The following values of maximum atomic spin moment and lattice parameter a were calculated for 14 crystals with the Heusler structure with PBE, using Quantum ESPRESSO.

| crystal | max. spin moment of an atom (μB) | a (Å) |
|---|---|---|
| Hf2CoPd | 0.0 | 6.4892 |
| AlFe2W | 0.5 | 5.8513 |
| Mn2AlW | 0.6 | 5.8925 |
| Co2NiGe | 1.2 | 5.6752 |
| Co2PdGe | 1.4 | 5.8964 |
| Co2PtGe | 1.4 | 5.9283 |
| CoAg2Sn | 1.6 | 6.5324 |
| FeNi2Si | 2.8 | 5.6595 |
| TiFeCo2 | 2.9 | 5.8287 |
| FeCo2Ge | 2.9 | 5.7405 |
| MnCo2Si | 3.0 | 5.6300 |
| Cr2CoPb | 3.0 | 6.3702 |
| MnCo2Sb | 3.4 | 6.0139 |
| MnNi2Sn | 3.6 | 6.0582 |

No consistent relation between the maximum atomic spin moment and the lattice parameter a is apparent here. Of the crystals listed, MnNi2Sn has the largest maximum atomic spin moment (3.6 μB) and Hf2CoPd the smallest maximum atomic spin moment (0.0 μB).